Calculations with r2SCAN in the unnamed code gave the distance to the site's neighbours, change in volume per atom and maximum gap near the Fermi level of 7 point defects in crystals that contain tungsten shown in the table.

```json
[
  {"crystal": "CaWO4", "crystal structure": "I4_1/a", "defect": "10% Mg", "mean distance to neighbours (Å)": 2.35, "change in volume (%)": -1.575, "max. gap near the Fermi level (eV)": 4.5},
  {"crystal": "SrWO4", "crystal structure": "I4_1/a", "defect": "N-doped, cell of 24 atoms", "mean distance to neighbours (Å)": 1.85, "change in volume (%)": 0.813, "max. gap near the Fermi level (eV)": 2.9},
  {"crystal": "MgWO4", "crystal structure": "P2/c", "defect": "Se-doped, cell of 24 atoms", "mean distance to neighbours (Å)": 2.29, "change in volume (%)": 11.813, "max. gap near the Fermi level (eV)": 2.2},
  {"crystal": "BaWO4", "crystal structure": "I4_1/a", "defect": "P-doped, cell of 24 atoms", "mean distance to neighbours (Å)": 2.27, "change in volume (%)": 5.024, "max. gap near the Fermi level (eV)": 1.9},
  {"crystal": "ZnWO4", "crystal structure": "P2/c", "defect": "6.25% N", "mean distance to neighbours (Å)": 2.05, "change in volume (%)": 0.702, "max. gap near the Fermi level (eV)": 1.4},
  {"crystal": "WO3", "crystal structure": "P-42_1m", "defect": "4.17% F", "mean distance to neighbours (Å)": 1.98, "change in volume (%)": -0.241, "max. gap near the Fermi level (eV)": 1.0},
  {"crystal": "WMoO6", "crystal structure": "P4mm", "defect": "N-doped, cell of 32 atoms", "mean distance to neighbours (Å)": 1.79, "change in volume (%)": 0.297, "max. gap near the Fermi level (eV)": 0.2}
]
```

Maximum gap near the Fermi level and change in volume per atom show no clear relation in this table. The largest change in volume per atom in the table is that of Se-doped MgWO4 (11.813 %), the smallest that of CaWO4 with 10% Mg (-1.575 %).